Crystals of space group R-3 and their calculated longitudinal speed of sound, elastic constant C12, Young's modulus and transverse speed of sound

For 14 crystals of space group R-3, the longitudinal speed of sound, elastic constant C12, Young's modulus and transverse speed of sound given below were obtained from MACE-MPA-0 calculations performed in MACE.

```
crystal    longitudinal speed of sound (km/s)  C12 (GPa)  Young's modulus (GPa)  transverse speed of sound (km/s)
CaMgSi2O6                               8.471      93.39                  184.4                              4.85
Mg3SeO6                                 7.760      83.49                  189.5                              4.40
ScAlGa2O6                               7.646     133.00                  229.7                              4.33
La2MgSiO6                               6.776     124.30                  225.1                              3.75
Y6MoO12                                 6.486     107.54                  157.8                              3.43
MgHfO3                                  5.850     114.42                  188.5                              3.23
CaLa2MnO6                               5.550      89.51                  108.1                              2.62
Li2PtOsO6                               5.366      86.41                  178.3                              2.95
ZrHgB2O6                                5.072     104.15                   75.4                              2.18
HfZnO3                                  4.777     148.33                   70.5                              1.74
La2SnPbO6                               4.391      93.18                   98.6                              2.33
SnPb3O6                                 4.148      83.43                  124.9                              2.30
Co2Te3                                  3.891      57.83                   93.8                              2.15
SnPbBi2O6                               3.653      81.29                   79.3                              1.93
```

In most cases, the longitudinal speed of sound is higher where the transverse speed of sound is higher. The tendency does not hold for La2SnPbO6 relative to ZrHgB2O6: with 2.33 km/s against 2.18 km/s, La2SnPbO6 has the higher transverse speed of sound, but its longitudinal speed of sound of 4.391 km/s is lower than that of ZrHgB2O6, 5.072 km/s. Averaged over the 4 crystals that contain magnesium, the longitudinal speed of sound is 7.214 km/s. For the remaining crystals, the mean is 5.098 km/s. With 8.471 km/s, CaMgSi2O6 shows the highest longitudinal speed of sound of the crystals listed, whereas SnPbBi2O6 shows the lowest longitudinal speed of sound, 3.653 km/s.